Listed below are 9 crystals that contain gallium together with their band gaps, as obtained from calculations with LDA in ABINIT 10.8.3. The underlying structures are those obtained from an earlier relaxation with PBE. No calculation is involved in the mean atomic mass, which is fixed by the chemical formula.

| crystal | structure | band gap (eV) | mean atomic mass (u) |
|---|---|---|---|
| ScAlGa2O6 | R3 | 3.77 | 30.7 |
| Ga2O3 | R-3c | 2.30 | 37.5 |
| AlGaIn2O6 | P-6m2 | 1.52 | 42.2 |
| Al2GaInN4 | P3m1 | 1.09 | 36.8 |
| TaGaC2 | R3m | 0.58 | 68.7 |
| NbGaC2 | R3m | 0.39 | 46.7 |
| Al3Ga2BSb6 | P3m1 | 0.00 | 80.1 |
| LiGa2Rh | Heusler | 0.00 | 62.3 |
| Al2Ga | Immm | 0.00 | 41.2 |

In general, the mean atomic mass is lower where the band gap is larger. A counterexample is provided by TaGaC2 and Al2Ga. The former has the larger band gap, 0.58 eV as opposed to 0.00 eV, but the higher mean atomic mass, 68.7 u as opposed to 41.2 u. Averaged over the 3 crystals that contain oxygen, the band gap is 2.53 eV. The average for the other crystals is 0.34 eV.

Band gaps calculated with LDA are usually smaller than measured ones.